Calculated change in volume per atom, distance to the site's neighbours and density of states near the Fermi level of point defects in crystals that contain strontium

The table below collects the calculated change in volume per atom, distance to the site's neighbours and density of states near the Fermi level of 8 point defects in crystals that contain strontium, obtained with PBEsol in GPAW 26.7.0.

```
crystal   crystal structure                      defect  change in volume (%)  mean distance to neighbours (Å)  DOS within 0.4 eV of the Fermi level (states/eV per atom)
SrCuP              P6_3/mmc  Pb-doped, cell of 24 atoms                   4.7                             2.67                                                      0.207
SrGaCu2                R-3m                      25% Cd                   2.2                             2.58                                                      0.470
SrLiSn             P6_3/mmc                      25% In                   1.4                             2.94                                                      0.297
SrPd5                P6/mmm                      25% La                  -0.2                             3.32                                                      0.815
SrCu2As2              P-3m1                     8.33% S                  -0.8                             2.40                                                      0.620
SrGa2                P6/mmm  Ca-doped, cell of 24 atoms                  -1.2                             3.39                                                      0.453
SrScB4C4               P4/m   W-doped, cell of 40 atoms                  -2.2                             2.62                                                      0.071
SrCd              CsCl type                    12.5% Zr                  -5.5                             3.06                                                      0.712
```

Across these crystals, the distance to the site's neighbours does not follow the density of states near the Fermi level in any evident way. The density of states near the Fermi level ranges from 0.071 states/eV per atom for W-doped SrScB4C4 to 0.815 states/eV per atom for SrPd5 with 25% La.